The Young's modulus, volume per atom, transverse speed of sound and Poisson's ratio of 12 crystals of space group P3m1 were computed with SevenNet-0 in SevenNet 0.13.0. The table collects the results.

| crystal | Young's modulus (GPa) | volume per atom (Å³) | transverse speed of sound (km/s) | Poisson's ratio |
|---|---|---|---|---|
| TaWMoN3 | 273.8 | 10.579 | 2.752 | 0.3745 |
| NbW2CN2 | 257.3 | 10.768 | 2.711 | 0.3602 |
| CoNiRh | 194.6 | 12.263 | 2.677 | 0.3637 |
| ScInN2 | 117.3 | 15.267 | 2.911 | 0.3555 |
| AlCoAg | 71.0 | 14.125 | 1.821 | 0.4093 |
| Zr3HfMn8 | 55.3 | 14.373 | 1.493 | 0.4442 |
| Zn3HgSe2S2 | 53.6 | 23.602 | 1.917 | 0.3391 |
| In2BAs3 | 43.2 | 23.745 | 1.703 | 0.3722 |
| Rb2Al2BiSbO7 | 42.6 | 19.252 | 1.909 | 0.3193 |
| CaCdH2Cl2O2 | 29.8 | 16.441 | 1.874 | 0.3065 |
| Zn5PbTe6 | 28.7 | 31.873 | 1.360 | 0.3743 |
| Ag2AuSn | 18.2 | 20.294 | 0.757 | 0.4553 |

ScInN2 has the highest transverse speed of sound, at 2.911 km/s, and Ag2AuSn the lowest, at 0.757 km/s. Crystals with a higher transverse speed of sound mostly have a higher Young's modulus as well. The tendency does not hold for Rb2Al2BiSbO7 and Zr3HfMn8. Although the transverse speed of sound of Rb2Al2BiSbO7 is higher (1.909 km/s against 1.493 km/s), its Young's modulus is lower (42.6 GPa against 55.3 GPa). For the 3 crystals that contain nitrogen, the mean transverse speed of sound is 2.791 km/s, against 1.723 km/s for the rest.